Surface energy and mean nearest-neighbour distance across films that contain zirconium

Here are 17 films that contain zirconium. We calculated their surface energy and mean nearest-neighbour distance with SevenNet-l3i5, using SevenNet 0.13.0.

```
crystal	crystal structure	film	surface energy (J/m²)	mean nearest-neighbour distance (Å)
ZrTi2(11-20)	P-6m2	4.7 Å	1.13	2.73
ZrTi3CrN5(110)	I4mm	6.4 Å	1.21	2.05
Zr2HfN3(001)	I4/mmm	6.9 Å	1.26	2.24
Zr5CN4(110)	I4/mmm	6.9 Å	1.34	2.26
ZrSiO4(110)	F-43m	8.8 Å	1.34	1.69
Zr2HfCN2(110)	I4mm	9.2 Å	1.34	2.21
MgZr2O5(001)	Cmcm	15.6 Å	1.36	2.01
ZrHfTiN3(010)	Imm2	6.7 Å	1.45	2.17
Zr3C2(0001)	R-3c	5.4 Å	1.64	2.02
Zr2Si(101)	I4/mcm	4.1 Å	1.78	2.65
ZrTiSi4(010)	Amm2	5.4 Å	1.98	2.54
ZrCo2Si2(100)	I4/mmm	7.4 Å	2.15	2.33
ZrTi4N5(001)	Immm	7.6 Å	2.53	2.04
ZrTiMo2C4(010)	C2/m	4.6 Å	2.71	2.06
ZrTa2C3(001)	Immm	19.3 Å	2.95	2.22
ZrVWC2(11-20)	R3m	4.6 Å	3.06	2.06
ZrHfC2(10-10)	R-3m	4.7 Å	3.51	2.15
```

Which crystal has the highest surface energy? That's ZrHfC2(10-10), at 3.51 J/m². The lowest belongs to ZrTi2(11-20), at 1.13 J/m². The mean nearest-neighbour distance doesn't tell you much about the surface energy here. They aren't related in any clear way. Compare Zr5CN4(110) and ZrTa2C3(001). The mean nearest-neighbour distance is almost the same, 2.26 Å and 2.22 Å. The surface energy isn't: 1.34 J/m² against 2.95 J/m².